For 9 point defects in crystals that contain aluminium, the maximum gap near the Fermi level and distance to the site's neighbours were calculated with PBEsol, using VASP 6.6.1, and are collected in the table.

| crystal | crystal structure | defect | max. gap near the Fermi level (eV) | mean distance to neighbours (Å) |
|---|---|---|---|---|
| AlInP2 | P3m1 | 11.1% Pb | 0.55 | 2.6547 |
| Al2SbAs | P-4m2 | Se-doped, cell of 32 atoms | 0.55 | 2.5886 |
| GaAlN2 | P3m1 | O-doped, −2% biaxial strain in the (0001) plane, cell of 36 atoms | 2.46 | 1.9679 |
| Al5Ga3N8 | Pm | Sc-doped, cell of 32 atoms | 3.16 | 2.0596 |
| InAlN2 | R-3m | 25% Sn | 0.43 | 2.3239 |
| Al3As2P | P3m1 | 16.7% Sn | 0.64 | 2.6740 |
| LaYAl2O6 | R32 | Sr-doped, cell of 40 atoms | 4.48 | 2.4621 |
| ScAlN2 | C2/m | C-doped, cell of 32 atoms | 0.42 | 2.1478 |
| Al5InN6 | P3m1 | 6.67% Ge | 0.63 | 1.9011 |

Of the listed crystals, Sr-doped LaYAl2O6 has the largest maximum gap near the Fermi level, at 4.48 eV, and C-doped ScAlN2 the smallest, at 0.42 eV. No consistent tendency links the distance to the site's neighbours to the maximum gap near the Fermi level among the listed crystals. The 3 crystals that contain indium have a mean maximum gap near the Fermi level of 0.54 eV, against 1.95 eV for the remaining crystals. The crystals Al3As2P with 16.7% Sn and Al5InN6 with 6.67% Ge have nearly the same maximum gap near the Fermi level (0.64 eV and 0.63 eV) but clearly different values of distance to the site's neighbours (2.6740 Å and 1.9011 Å).